### Calculated shear modulus and volume per atom for crystals that contain phosphorus

Here are 13 crystals that contain phosphorus with their shear modulus and volume per atom. The values were calculated with PET-OMAD-S, using UPET 0.3.1.

```
crystal            shear modulus (GPa)  volume per atom (Å³)
CsSnP (P6_3mc)                      17                32.414
In4SbAsP2 (P-42m)                   26                28.244
SrCaCd4P4 (C2/m)                    34                22.414
LiYAuP2 (Pmmm)                      38                16.637
Al4InP5 (R3m)                       39                21.384
Al5InP6 (Cm)                        39                21.212
Zn4SiSn3P8 (C2)                     39                21.355
Y2SbP (P4/mmm)                      44                25.484
Al2In4PN5 (Cm)                      54                15.018
Li4Zn4PN3 (P-43m)                   68                10.922
MoP (I4_1md)                        90                14.155
TaNbAsP (Imm2)                      92                16.348
MoP2 (C2/m)                        105                14.320
```

Of the crystals in the table, MoP2 has the highest shear modulus (105 GPa) and CsSnP the lowest shear modulus (17 GPa). On the whole, the volume per atom goes down as the shear modulus goes up: where the shear modulus is higher, the volume per atom is mostly smaller. An example that does not fit is Y2SbP, whose shear modulus of 44 GPa is higher than the 38 GPa of LiYAuP2, while its volume per atom, at 25.484 Å³, is larger than the 16.637 Å³ of LiYAuP2.